### Density, volume per atom and band gap for a set of crystals of space group Fm-3m

Using CP2K with rev-vdW-DF2, we calculated the density, volume per atom and band gap of 9 crystals of space group Fm-3m. The results are tabulated here.

| crystal | density (g/cm³) | volume per atom (Å³) | band gap (eV) |
|---|---|---|---|
| Cs2InCuCl6 | 4.033 | 27.047 | 0.00 |
| YCd3 | 7.733 | 22.876 | 0.00 |
| YAl3 | 3.479 | 20.268 | 0.00 |
| K3Sb | 2.606 | 38.088 | 0.69 |
| K2CuBiCl6 | 3.328 | 28.115 | 0.77 |
| NaBiF6 | 3.482 | 20.621 | 2.18 |
| NaSbF6 | 2.832 | 18.963 | 4.19 |
| NaAsF6 | 2.617 | 16.805 | 4.54 |
| NaPF6 | 2.307 | 15.114 | 6.82 |

Among all entries, YCd3 has the highest density at 7.733 g/cm³, while NaPF6 has the lowest at 2.307 g/cm³. Where the band gap is larger, the density is usually lower. An exception is NaBiF6, whose band gap of 2.18 eV exceeds that of K3Sb (0.69 eV), yet whose density (3.482 g/cm³) is higher than that of K3Sb (2.606 g/cm³). The 4 crystals that contain sodium have a mean density of 2.809 g/cm³, the others 4.236 g/cm³. Density increases monotonically along NaPF6 2.307 g/cm³, NaAsF6 2.617 g/cm³, NaSbF6 2.832 g/cm³, NaBiF6 3.482 g/cm³, where a single element moves down its group.